This table gives the mean nearest-neighbour distance, maximum zone-centre phonon frequency without LO shift and minimum optical phonon frequency of 11 crystals that contain aluminium. The values come from LDA calculations run in SIESTA.

| crystal | structure | mean nearest-neighbour distance (Å) | max. phonon at Γ, no LO shift (cm⁻¹) | min. optical phonon at Γ (cm⁻¹) |
|---|---|---|---|---|
| LiAl2Ni | Heusler | 2.50 | 494 | 225.19 |
| TiAlRu2 | Heusler | 2.59 | 339 | 195.20 |
| AlCu3 | Fm-3m | 2.46 | 331 | 188.53 |
| ZnAl | P4/mmm | 2.62 | 236 | 186.75 |
| AlB2PN2 | Cm | 1.59 | 1405 | 184.57 |
| MgAl2S4 | spinel | 2.40 | 435 | 126.22 |
| Sr2VAlO6 | Fm-3m | 2.03 | 834 | 116.84 |
| AlGaPN | P3m1 | 2.03 | 674 | 110.40 |
| Al2CdS4 | spinel | 2.42 | 449 | 98.77 |
| AlGaSbP | P3m1 | 2.43 | 389 | 61.80 |
| AlAuS2 | I-42d | 2.31 | 458 | −31.08 |

The mean nearest-neighbour distance and the maximum zone-centre phonon frequency without LO shift tend to move in opposite directions. Where the mean nearest-neighbour distance is larger, the maximum zone-centre phonon frequency without LO shift is mostly lower. LiAl2Ni and MgAl2S4 go against this tendency. LiAl2Ni has the larger mean nearest-neighbour distance of the two (2.50 Å against 2.40 Å). Yet its maximum zone-centre phonon frequency without LO shift is higher (494 cm⁻¹ against 435 cm⁻¹). ZnAl has the largest mean nearest-neighbour distance, with 2.62 Å. AlB2PN2 has the smallest, with 1.59 Å. Negative entries in the phonon table denote imaginary frequencies. An imaginary frequency shows that the structure is not stable in this form.